**Exercise: gap between filled and empty levels, change in volume per atom and distance to the site's neighbours for niobium-doped crystals that contain oxygen**

The table lists the gap between filled and empty levels, change in volume per atom and distance to the site's neighbours of 8 niobium-doped crystals that contain oxygen. All values were calculated with PBEsol in VASP 6.6.1.

| crystal | crystal structure | defect | gap between filled and empty levels (eV) | change in volume (%) | mean distance to neighbours (Å) |
|---|---|---|---|---|---|
| Ta2O5 | Pbam | Nb-doped, cell of 28 atoms | 2.864 | -0.05 | 1.9211 |
| BaTiO3 | Pmm2 | Nb-doped, −3% biaxial strain in the (100) plane, cell of 40 atoms | 0.000 | 0.47 | 1.9821 |
| HfZn2GeO6 | R3 | Nb-doped, cell of 40 atoms | 0.000 | 2.16 | 2.0238 |
| Si2N2O | Cmc2_1 | Nb-doped, cell of 40 atoms | 0.435 | 2.46 | 1.9542 |
| TiSiO4 | F-43m | Nb-doped, cell of 24 atoms | 0.000 | 2.35 | 1.8691 |
| ScTaO4 | Pc | Nb-doped, cell of 24 atoms | 2.803 | -0.01 | 2.0601 |
| LaTaO4 | Cmc2_1 | Nb-doped, cell of 24 atoms | 3.193 | -0.19 | 1.9849 |
| Ba2SrTi3O9 | P4mm | Nb-doped, cell of 30 atoms | 0.000 | 0.89 | 1.9868 |

As a rule, the change in volume per atom is smaller in the crystals whose gap between filled and empty levels is larger. The rule is not strict. Nb-doped Si2N2O has a larger gap between filled and empty levels than Nb-doped BaTiO3 (0.435 eV against 0.000 eV). Yet its change in volume per atom is larger: 2.46 % against 0.47 %.